Crystals that contain tantalum compared by Young's modulus and minimum optical phonon frequency

For 12 crystals that contain tantalum we give the Young's modulus and minimum optical phonon frequency. All values were computed with PET-MAD-S 1.6 using UPET.

```
crystal     structure  Young's modulus (GPa)  min. optical phonon at Γ (cm⁻¹)
TaNbB2         P4/mmm                    364                            169.3
Ti2Ta            P3m1                    104                             37.4
TaNb3Sb4         Pmm2                    132                             42.1
TaW3Si8          C2/m                    385                            107.6
Ta2VC3           Immm                    394                             95.3
Ta2NbWS8          P-1                    158                           -123.7
TaNb7N8          Fmm2                    482                            171.3
TaVN2           P-6m2                    569                            223.4
TaWMo3P5         P3m1                    313                             80.8
Ti3Ta2CN4          Cm                    401                            130.3
TaNbSe8          P422                     84                             75.0
TaSi5Ge4C2         Pm                    145                             64.4
```

The minimum optical phonon frequency ranges from -123.7 cm⁻¹ for Ta2NbWS8 to 223.4 cm⁻¹ for TaVN2. On the whole, the Young's modulus is higher where the minimum optical phonon frequency is higher. The tendency does not hold for TaNbSe8 and Ta2NbWS8. Although TaNbSe8 has the higher minimum optical phonon frequency of the two (75.0 cm⁻¹, -123.7 cm⁻¹), its Young's modulus of 84 GPa is lower than the 158 GPa of Ta2NbWS8. The mean minimum optical phonon frequency is 175.0 cm⁻¹ over the 3 crystals that contain nitrogen and 60.9 cm⁻¹ over the remainder.

Negative values in the phonon table are to be read as imaginary frequencies. Their presence shows that the structure, as given, is unstable. Whether each of these crystals can be made is not something such calculations reveal, and some are known only on paper.